Listed are 13 arsenic-doped crystals and their substitution energy and change in volume per atom. The calculations used PBEsol and were carried out in VASP 6.6.1.

```
crystal      crystal structure                                                                defect  substitution energy (eV)  change in volume (%)
TaNbN                     P31m                                            As-doped, cell of 27 atoms                       5.5                   4.7
ZrHfN2                  P4/mmm                                            As-doped, cell of 32 atoms                       5.3                   4.3
Ta4N5                     I4/m                                            As-doped, cell of 36 atoms                       4.9                   3.7
Ag3SBr                      R3                                            As-doped, cell of 35 atoms                       1.3                   0.3
CoNi2Si6                 P-3m1                                            As-doped, cell of 36 atoms                       1.1                   1.2
Zn2BeHgTe4                Pmm2                                            As-doped, cell of 32 atoms                       0.8                  −1.8
LiFeP                   P4/nmm                                            As-doped, cell of 24 atoms                       0.7                   1.1
Hf3Rh3Si2Ge                P-6                                            As-doped, cell of 27 atoms                       0.6                   0.6
Si                        C2/m                                            As-doped, cell of 32 atoms                       0.5                   0.2
CoCuSi4                   R-3m  As-doped, +4.5% biaxial strain in the (0001) plane, cell of 24 atoms                       0.5                   0.5
Si2GeC                      Cm                                            As-doped, cell of 24 atoms                       0.0                  −0.2
InSb               zinc blende                                            As-doped, cell of 32 atoms                      −0.1                  −1.3
Si7Sn                     P3m1                                            As-doped, cell of 32 atoms                      −0.2                  −1.4
```

Where the change in volume per atom is larger, the substitution energy is mostly higher too. Compare As-doped Si with As-doped Zn2BeHgTe4. With 0.2 % against −1.8 %, As-doped Si has the larger change in volume per atom. Its substitution energy, however, is lower, at 0.5 eV against 0.8 eV. As-doped LiFeP and As-doped Ag3SBr form a further exception. For As-doped LiFeP the change in volume per atom is 1.1 % and for As-doped Ag3SBr it is 0.3 %, so As-doped LiFeP has the larger change in volume per atom. Even so, the substitution energy of As-doped LiFeP, 0.7 eV, is lower than that of As-doped Ag3SBr, 1.3 eV. Splitting the table helps here. The 3 crystals that contain nitrogen have a mean substitution energy of 5.2 eV, the others one of 0.5 eV.